Computed volume per atom, density and formation energy of crystals that contain molybdenum

Let's look at 12 crystals that contain molybdenum. We use VASP 6.6.1 with BEEF-vdW to calculate their volume per atom, density and formation energy, and the table sums them up. The mean atomic mass in the table doesn't come from the calculations. We get it straight from the formula. Keep in mind that calculations like these cannot show whether every one of these crystals can be made. Some exist only on paper.

| crystal | structure | volume per atom (Å³) | density (g/cm³) | formation energy (eV/atom) | mean atomic mass (u) |
|---|---|---|---|---|---|
| NbMoSi | P-62m | 15.52 | 7.7 | -0.56 | 72 |
| TiMoSi4 | F222 | 13.77 | 5.1 | -0.48 | 43 |
| TaMo2Te4Se2 | P3m1 | 26.46 | 7.3 | -0.41 | 116 |
| WMo2Te4Se2 | P3m1 | 25.96 | 7.4 | -0.29 | 116 |
| TiPt2Mo5 | P-4m2 | 15.85 | 12.0 | -0.20 | 115 |
| Mo3N | P6_322 | 13.36 | 9.4 | -0.15 | 75 |
| VMo | CsCl type | 14.54 | 8.4 | -0.12 | 73 |
| FeCoPtMo | P4/nmm | 13.67 | 12.3 | -0.10 | 101 |
| CuPtMo2 | Pmm2 | 14.89 | 12.6 | -0.03 | 113 |
| PtRhMo6 | Pm-3 | 15.69 | 11.6 | -0.03 | 109 |
| CuPtMo6 | Pm-3 | 15.41 | 11.2 | 0.03 | 104 |
| Cu2Mo | P6/mmm | 13.37 | 9.2 | 0.28 | 74 |

The volume per atom runs from 13.36 Å³ for Mo3N up to 26.46 Å³ for TaMo2Te4Se2. Volume per atom and mean atomic mass tend to move together here: a larger volume per atom usually comes with a higher mean atomic mass. Take NbMoSi and FeCoPtMo. The volume per atom of NbMoSi is larger, 15.52 Å³ against 13.67 Å³, but its mean atomic mass, 72 u, is lower than that of FeCoPtMo, 101 u.